Below are 12 crystals that contain arsenic with their formation energy and mean nearest-neighbour distance, each calculated with PBEsol using VASP.

```
crystal     structure  formation energy (eV/atom)  mean nearest-neighbour distance (Å)
In3BAs2P2          Pm                      0.0920                                 2.32
Ga6Sb2As3P         Cm                     -0.0134                                 2.56
Bi3As5Te6          Pm                     -0.0303                                 2.84
Al5AsC3        P6_3mc                     -0.0376                                 2.05
CdAs2          I4_122                     -0.0389                                 2.53
BeSiAs2         I-42d                     -0.2006                                 2.27
AlIn3As2P2         Pm                     -0.2654                                 2.49
AlIn2As3       Cmc2_1                     -0.2689                                 2.51
Al2In2AsN5        R3m                     -0.3044                                 1.98
Pd2As           P-62m                     -0.3784                                 2.52
Ga5AsP4            Cm                     -0.3830                                 2.36
Al6InAs2P5       Imm2                     -0.4754                                 2.40
```

In this table, Bi3As5Te6 has the largest mean nearest-neighbour distance, at 2.84 Å, and Al2In2AsN5 the smallest, at 1.98 Å. We see no clear trend linking the formation energy to the mean nearest-neighbour distance in this set.